PET-OMat-S+D3(BJ) calculations in UPET 0.3.1 gave the formation energy and maximum zone-centre phonon frequency without LO shift listed here for 15 crystals of space group C2/m. Mean atomic masses were taken from the formulas and were not a result of the calculations.

\begin{tabular}{lrrr}
\hline
crystal & mean atomic mass (u) & formation energy (eV/atom) & max. phonon at Γ, no LO shift (cm⁻¹) \\
\hline
Sb2Te2Se & 115.5 & -0.117 & 177.2 \\
AuBiCl4 & 91.3 & -0.812 & 240.9 \\
MgZnCl4 & 38.6 & -1.746 & 355.6 \\
BiSbTe2S & 123.6 & -0.271 & 204.6 \\
InAuBr4 & 105.2 & -0.709 & 183.3 \\
Sc6Te7Se2 & 88.1 & -1.287 & 263.2 \\
YAlInN3 & 45.5 & -0.941 & 625.5 \\
BiSbTe2Se & 133.0 & -0.252 & 166.6 \\
LaSc6InN8 & 39.7 & -1.648 & 623.9 \\
InBiSe3 & 112.1 & -0.449 & 192.3 \\
PtSnSe2S2 & 89.3 & -0.418 & 317.3 \\
Bi2Sb4Te3Se6 & 117.4 & -0.236 & 176.8 \\
RbKLa2S4 & 66.3 & -2.029 & 252.9 \\
GaIn2Se3 & 89.4 & -0.476 & 242.2 \\
ZrHfSe4 & 97.6 & -1.344 & 244.9 \\
\hline
\end{tabular}

In most pairs of crystals, the one with the higher maximum zone-centre phonon frequency without LO shift had the lower mean atomic mass. BiSbTe2S and Sb2Te2Se did not fit the tendency. BiSbTe2S had the higher maximum zone-centre phonon frequency without LO shift, 204.6 cm⁻¹ against 177.2 cm⁻¹, and still the higher mean atomic mass, 123.6 u against 115.5 u. In maximum zone-centre phonon frequency without LO shift, the table spanned 166.6 cm⁻¹ (BiSbTe2Se) to 625.5 cm⁻¹ (YAlInN3). Crystals that contain antimony, 4 in all, averaged 181.3 cm⁻¹ in maximum zone-centre phonon frequency without LO shift, against 322.0 cm⁻¹ for the remaining ones.